The density and longitudinal speed of sound given below for 8 crystals that contain calcium come from calculations with PET-OMat-S in UPET. The column of mean atomic masses is derived from the formulas, not from the calculations.

| crystal | structure | density (g/cm³) | longitudinal speed of sound (km/s) | mean atomic mass (u) |
|---|---|---|---|---|
| CaBe2AsP | C2/m | 3.210 | 6.6 | 33 |
| CaMgCo4S8 | F-43m | 3.739 | 5.9 | 40 |
| Ca3Ag3AsP2 | P3 | 5.162 | 4.7 | 65 |
| CaZn4Pd | Cmmm | 6.336 | 4.3 | 68 |
| CaLa3In4 | I4mm | 6.252 | 3.4 | 115 |
| CaLaSn5Pb | Pmmm | 7.234 | 3.1 | 122 |
| SrCaLiPt | Cm | 4.517 | 2.9 | 82 |
| CaTl | CsCl type | 6.815 | 2.5 | 122 |

At one end of the range sits CaBe2AsP, whose longitudinal speed of sound is 6.6 km/s, and at the other end sits CaTl, with 2.5 km/s. There is a general tendency for the mean atomic mass to be lower where the longitudinal speed of sound is higher. A counterexample is CaLa3In4, whose longitudinal speed of sound (3.4 km/s) is higher than that of SrCaLiPt (2.9 km/s) but whose mean atomic mass (115 u) is higher than the value for SrCaLiPt (82 u).